Computed effective electron mass and minimum direct gap in crystals of four elements

Here are the effective electron mass and minimum direct gap I got for 17 crystals of four elements. All values were calculated in the unnamed plane-wave code with PBEsol.

| crystal | structure | electron mass (mₑ) | minimum direct gap (eV) |
|---|---|---|---|
| La2ZnSiO6 | R-3 | 1.552 | 4.35 |
| La2MgSiO6 | R-3 | 1.013 | 4.16 |
| SrSc2HfO6 | Imm2 | 1.319 | 3.89 |
| Sr2ZrPbO6 | I4/m | 0.387 | 2.41 |
| TiSnPb2O6 | P4mm | 0.483 | 2.23 |
| ScGaIn2O6 | P-6m2 | 0.239 | 2.00 |
| Sc2GaIn2N5 | Cm | 0.202 | 1.93 |
| Cs2CuBiCl6 | Fm-3m | 0.377 | 1.77 |
| Sc3AlInN5 | R3m | 0.455 | 1.60 |
| Ag5PS4Cl2 | Amm2 | 0.222 | 1.58 |
| LiWBiO6 | Imma | 0.820 | 1.58 |
| LiCuBrCl | P3m1 | 0.299 | 1.27 |
| Cu2GePbS4 | I-4 | 0.432 | 0.89 |
| Al6Sb3AsP2 | Pmm2 | 0.260 | 0.79 |
| ZnAlCuSe3 | Cm | 0.095 | 0.56 |
| Pb5Te2Se2S | R3m | 0.117 | 0.38 |
| GaInAsP | Pmm2 | 0.032 | 0.26 |

The minimum direct gap ranged from 0.26 eV for GaInAsP up to 4.35 eV for La2ZnSiO6. Crystals with a larger effective electron mass mostly had a larger minimum direct gap as well. One exception was Cu2GePbS4: its effective electron mass was larger than that of Sc2GaIn2N5 (0.432 mₑ against 0.202 mₑ), yet its minimum direct gap was smaller (0.89 eV against 1.93 eV). These results said nothing about whether each crystal can actually be made. Some of them exist only on paper.